# Table of minimum direct gaps for crystals of space group I4mm

The table below lists the minimum direct gaps of 10 crystals of space group I4mm, calculated with PBE0@PBE in GPAW 26.7.0. Note the two steps: the structures were relaxed with PBEsol, and the properties were calculated afterwards with a different method. Keep in mind that the mean atomic mass is given by the formula. It is not an output of the calculations.

<table>
<tr><th>crystal</th><th>minimum direct gap (eV)</th><th>mean atomic mass (u)</th></tr>
<tr><td>TaSbO5</td><td>4.583</td><td>54.67</td></tr>
<tr><td>LaLuMgO4</td><td>5.615</td><td>57.45</td></tr>
<tr><td>YAlInN3</td><td>2.667</td><td>45.45</td></tr>
<tr><td>LuYMgO4</td><td>5.974</td><td>50.31</td></tr>
<tr><td>WSnO5</td><td>4.914</td><td>54.65</td></tr>
<tr><td>SrLaGaO4</td><td>6.200</td><td>51.46</td></tr>
<tr><td>BaZr2PbO6</td><td>5.999</td><td>62.30</td></tr>
<tr><td>HfWO5</td><td>3.949</td><td>63.19</td></tr>
<tr><td>TaNbO5</td><td>3.834</td><td>50.55</td></tr>
<tr><td>SnPb2TeSe2</td><td>0.581</td><td>136.44</td></tr>
</table>

Of all crystals in the table, SrLaGaO4 has the largest minimum direct gap (6.200 eV), and SnPb2TeSe2 has the smallest minimum direct gap (0.581 eV). No clear connection between the mean atomic mass and the minimum direct gap can be seen in this table.

Calculations of this kind do not tell us whether all of these crystals can be made. Some of them exist only on paper.